Here 12 films with (010) faces are listed with ionisation energy, minimum direct gap and electron affinity. These values were calculated in VASP with LDA. Relaxation of the structures was done separately, with HSE06.

| crystal | crystal structure | film | ionisation energy (eV) | minimum direct gap (eV) | electron affinity (eV) |
|---|---|---|---|---|---|
| Pb2TeSe(010) | C2/m | 17.8 Å | 4.973 | 0.708 | 4.3 |
| Ag2SnTe2Se(010) | Cmc2_1 | 6.7 Å | 5.495 | 0.889 | 4.6 |
| SnPb4TeSe4(010) | R3m | 8.7 Å | 4.768 | 0.912 | 3.9 |
| CdGeN2(010) | Pna2_1 | 13.7 Å | 6.029 | 1.096 | 5.0 |
| Ag2SiSe3(010) | Cmc2_1 | 10.8 Å | 5.570 | 1.108 | 4.6 |
| SrS3(010) | Aea2 | 16.1 Å | 5.077 | 1.149 | 3.9 |
| Ga2O3(010) | Pbcn | 5.0 Å | 6.829 | 1.279 | 5.6 |
| SrW2O6(010) | C2/m | 8.8 Å | 6.231 | 1.710 | 4.6 |
| CdSiN2(010) | Pna2_1 | 16.7 Å | 5.918 | 1.817 | 4.4 |
| SiGeN2O(010) | Cc | 5.6 Å | 6.627 | 2.196 | 4.5 |
| Mg2CdSeS2(010) | Cmc2_1 | 10.7 Å | 6.342 | 2.225 | 4.1 |
| TaGaO4(010) | P2/c | 16.7 Å | 7.833 | 3.187 | 4.6 |

A larger minimum direct gap mostly goes with a higher ionisation energy. This is a tendency, not a strict rule. Compare SrS3(010) with CdGeN2(010). The minimum direct gap of SrS3(010) is larger: 1.149 eV against 1.096 eV. The ionisation energy of SrS3(010) is lower: 5.077 eV against 6.029 eV. CdSiN2(010) and Ga2O3(010) likewise run against the tendency. The minimum direct gap of CdSiN2(010), 1.817 eV, is larger than that of Ga2O3(010), 1.279 eV. The ionisation energy of CdSiN2(010), 5.918 eV, is still lower than that of Ga2O3(010), 6.829 eV.